Calculated transverse speed of sound and mean nearest-neighbour distance for crystals of space group R-3m that contain boron

Using UPET with PET-OMat-S, the transverse speed of sound and mean nearest-neighbour distance were calculated for 9 crystals of space group R-3m that contain boron. The table shows the results.

| crystal | transverse speed of sound (km/s) | mean nearest-neighbour distance (Å) |
|---|---|---|
| Ca3LiMgB3N6 | 5.03 | 1.7316 |
| Zr2BC | 4.00 | 2.3779 |
| Ta2Nb2WB5 | 3.81 | 2.2848 |
| Li4GaBSb2 | 1.73 | 2.7089 |
| TaVB2 | 3.89 | 2.1982 |
| Al8Si5B | 2.21 | 2.4408 |
| TaB2 | 4.16 | 1.9593 |
| YPt3B | 1.80 | 2.3300 |
| Al8Ge5B | 2.09 | 2.4766 |

- The transverse speed of sound ranges from 1.73 km/s for Li4GaBSb2 to 5.03 km/s for Ca3LiMgB3N6.
- On the whole, the transverse speed of sound is lower where the mean nearest-neighbour distance is larger.
- Compare Zr2BC with Ta2Nb2WB5. The mean nearest-neighbour distance of Zr2BC is larger (2.3779 Å against 2.2848 Å), while its transverse speed of sound is higher (4.00 km/s against 3.81 km/s).